Using r2SCAN+rVV10 in the unnamed plane-wave code, we calculated the maximum atomic spin moment, maximum gap near the Fermi level and distance to the site's neighbours of 6 point defects in crystals that contain indium, and the results are listed below.

| crystal | crystal structure | defect | max. spin moment of an atom (μB) | max. gap near the Fermi level (eV) | mean distance to neighbours (Å) |
|---|---|---|---|---|---|
| InSe | P-6m2 | 6.25% Fe | 3.40 | 0.51 | 2.78 |
| InAlN2 | Cm | 16.7% Cd | 0.21 | 0.91 | 2.23 |
| In2SiGeO7 | Cm | Al-doped, cell of 44 atoms | 0.38 | 2.43 | 1.77 |
| InGaZnO4 | R3m | V-doped, cell of 28 atoms | 1.68 | 1.38 | 2.07 |
| In2O3 | R-3c | Fe-doped, cell of 40 atoms | 4.04 | 1.35 | 2.08 |
| InP | wurtzite | Ta-doped, cell of 36 atoms | 0.94 | 0.71 | 2.45 |

Sorted by distance to the site's neighbours, the crystals fall in exactly the reverse order of a sort by maximum gap near the Fermi level, with no exceptions. Splitting the table, the 3 entries that contain oxygen come out at a mean distance to the site's neighbours of 1.97 Å, compared with 2.49 Å for the remainder. The table spans distance to the site's neighbours values from 1.77 Å for Al-doped In2SiGeO7 up to 2.78 Å for InSe with 6.25% Fe.